Entries: 6 sheets that contain iodine. For each, band gap, mean nearest-neighbour distance and ionisation energy as calculated with rev-vdW-DF2 (Quantum ESPRESSO 7.5).

| crystal | form | band gap (eV) | mean nearest-neighbour distance (Å) | ionisation energy (eV) |
|---|---|---|---|---|
| TlAuI4 | 2 layers | 0.276 | 2.8117 | 6.0 |
| Ge2IN | single layer | 0.884 | 2.1835 | 5.3 |
| GeI2 | 4 layers | 1.983 | 3.0175 | 6.0 |
| SbI3 | single layer | 2.163 | 3.0488 | 6.3 |
| CdI2 | 2 layers | 2.244 | 3.0113 | 6.4 |
| TlI | 2 layers | 2.305 | 3.3181 | 5.3 |

The largest band gap belongs to TlI (2.305 eV) and the smallest to TlAuI4 (0.276 eV). Crystals with a larger band gap mostly have a larger mean nearest-neighbour distance as well. Counterexample: band gap of Ge2IN is larger than that of TlAuI4 (0.884 eV, 0.276 eV), yet the mean nearest-neighbour distance of Ge2IN is smaller (2.1835 Å, 2.8117 Å).